Calculation of Poisson's ratio, shear modulus, bulk modulus and effective electron mass for crystals of space group P-1

Calculated values of the Poisson's ratio, shear modulus, bulk modulus and effective electron mass are reported here for 7 crystals of space group P-1. All calculations were carried out in the unnamed plane-wave code at the HSE06+D3(BJ) level.

| crystal | Poisson's ratio | shear modulus (GPa) | bulk modulus (GPa) | electron mass (mₑ) |
|---|---|---|---|---|
| V2O5 | 0.3075 | 29.9 | 67.8 | 3.28 |
| PH2SeC8F3 | 0.2761 | 6.1 | 11.6 | 3.38 |
| HgH4C3NCl2 | 0.2897 | 5.5 | 11.2 | 1.81 |
| PH13C16O2 | 0.3193 | 4.6 | 11.2 | 2.18 |
| HgH4C3Br2N | 0.3071 | 4.8 | 10.9 | 1.28 |
| C4S3Br4 | 0.2985 | 4.9 | 10.6 | 1.50 |
| SnAs2H22C16Br6F2 | 0.3414 | 3.0 | 8.6 | 1.56 |

A tendency is seen for the effective electron mass to rise with the bulk modulus: a higher bulk modulus mostly goes with a larger effective electron mass. This tendency is not followed by HgH4C3Br2N and SnAs2H22C16Br6F2. Although HgH4C3Br2N has the higher bulk modulus (10.9 GPa, compared with 8.6 GPa for SnAs2H22C16Br6F2), its effective electron mass of 1.28 mₑ is smaller than the 1.56 mₑ of SnAs2H22C16Br6F2. Among the crystals, 3 contain bromine. Their mean effective electron mass is 1.45 mₑ, against 2.66 mₑ for the remainder.